Ran 7 crystals that contain oxygen in the unnamed code with PBE. The table lists the resulting density and mean nearest-neighbour distance.

| crystal | density (g/cm³) | mean nearest-neighbour distance (Å) |
|---|---|---|
| Zr2HfSnO8 (Pmm2) | 7.22 | 2.0631 |
| MnRh2O4 (spinel) | 6.65 | 2.0520 |
| AlGaIn2O6 (Pm) | 6.05 | 1.9730 |
| CdSi2SnO7 (C2) | 4.88 | 1.7312 |
| Al2SiGeO7 (Cm) | 3.73 | 1.7140 |
| TiSiO4 (F-43m) | 1.85 | 1.6616 |
| TaPO5 (P4/nmm) | 5.63 | 1.6201 |

Most crystals here follow one pattern. The larger the mean nearest-neighbour distance, the higher the density. A few break it. Al2SiGeO7 and TaPO5 go against this. Mean nearest-neighbour distance: 1.7140 Å for Al2SiGeO7, 1.6201 Å for TaPO5. Density: 3.73 g/cm³ for Al2SiGeO7, 5.63 g/cm³ for TaPO5. So Al2SiGeO7 has the larger mean nearest-neighbour distance but the lower density.